Listed below are 11 point defects in crystals that contain germanium together with their distance to the site's neighbours, change in volume per atom and density of states near the Fermi level. Each value comes from a calculation with PBEsol in the unnamed code.

```
crystal,crystal structure,defect,mean distance to neighbours (Å),change in volume (%),DOS within 0.4 eV of the Fermi level (states/eV per atom)
Si2Ge7Sn,R3m,16.7% Ga,2.45,0.211,0.1
SiGe3Sn2,P3m1,5.56% In,2.58,-0.124,0.1
Si3Ge5Pb2,I-4m2,4% P,2.52,-0.269,0.2
GeSn5,Cm,"Al-doped, cell of 24 atoms",2.67,-1.718,0.2
Ge2Sn,P3m1,"Mn-doped, cell of 24 atoms",2.41,-2.512,0.2
TiNbGe4,F222,25% Ta,2.79,0.403,0.4
ZrTiSi2Ge2,C2,25% Al,2.82,1.821,0.4
Sc4Ge3,I-43d,8.33% Sn,2.92,1.548,0.5
Ti5Ge3,P6_3/mcm,"Zr-doped, cell of 32 atoms",3.05,1.066,0.7
Ac4LiHgGe2,R-3m,25% Ba,3.39,1.708,0.8
Ni8Ge,I4/mmm,"Cu-doped, cell of 27 atoms",2.47,0.304,1.4
```

At the upper end of the change in volume per atom values is ZrTiSi2Ge2 with 25% Al, with 1.821 %. At the lower end is Mn-doped Ge2Sn, with -2.512 %. The distance to the site's neighbours and the change in volume per atom mostly move in the same direction. A crystal with a larger distance to the site's neighbours usually also has a larger change in volume per atom. Comparing Al-doped GeSn5 with Si2Ge7Sn with 16.7% Ga shows an exception. The distance to the site's neighbours of Al-doped GeSn5 is larger (2.67 Å against 2.45 Å), while its change in volume per atom is smaller (-1.718 % against 0.211 %). In the comparison of SiGe3Sn2 with 5.56% In with Cu-doped Ni8Ge, the tendency is broken as well. The distance to the site's neighbours is 2.58 Å for SiGe3Sn2 with 5.56% In and 2.47 Å for Cu-doped Ni8Ge, so SiGe3Sn2 with 5.56% In has the larger distance to the site's neighbours. The change in volume per atom of SiGe3Sn2 with 5.56% In is still smaller, with -0.124 % against 0.304 %. The mean change in volume per atom is -1.036 % for the 4 crystals that contain tin, and 0.940 % for all the others.